Using rev-vdW-DF2 in CP2K, I worked out the density and mean nearest-neighbour distance for 12 crystals that contain antimony, and these calculated values make up the table below. The mean atomic mass was not calculated but simply worked out from each formula.

\begin{tabular}{lrrrr}
\hline
crystal & structure & density (g/cm³) & mean nearest-neighbour distance (Å) & mean atomic mass (u) \\
\hline
SnPb2Sb2Te6 & R3m & 6.60 & 3.081 & 140.20 \\
Ge2BiSbTe5 & R3m & 6.30 & 3.002 & 123.78 \\
AlCuSb4Te8 & C2/m & 6.20 & 2.936 & 114.17 \\
GeBi3SbSe7 & P3m1 & 6.78 & 2.891 & 114.51 \\
Ge4Bi3SbTe10 & Pm & 6.30 & 2.884 & 128.62 \\
AlIn2Sb3 & Imm2 & 5.02 & 2.756 & 103.65 \\
In3SbAs2 & Imm2 & 5.35 & 2.710 & 102.68 \\
GaInSbP & R3m & 4.97 & 2.514 & 84.32 \\
Al2In2SbP3 & Cmm2 & 4.03 & 2.494 & 62.29 \\
GaB3Sb4 & Amm2 & 5.73 & 2.352 & 73.65 \\
B2SbN & P3m1 & 5.28 & 1.800 & 39.35 \\
In2B2SbN3 & Cm & 5.37 & 1.744 & 51.88 \\
\hline
\end{tabular}

Crystals whose mean atomic mass is higher mostly turn out to have a larger mean nearest-neighbour distance as well. One exception concerns Ge4Bi3SbTe10 and AlCuSb4Te8. The mean atomic mass is higher for Ge4Bi3SbTe10 (128.62 u) than for AlCuSb4Te8 (114.17 u), while the mean nearest-neighbour distance of Ge4Bi3SbTe10, at 2.884 Å, is smaller than that of AlCuSb4Te8, at 2.936 Å. The mean nearest-neighbour distance ranges from 1.744 Å for In2B2SbN3 up to 3.081 Å for SnPb2Sb2Te6.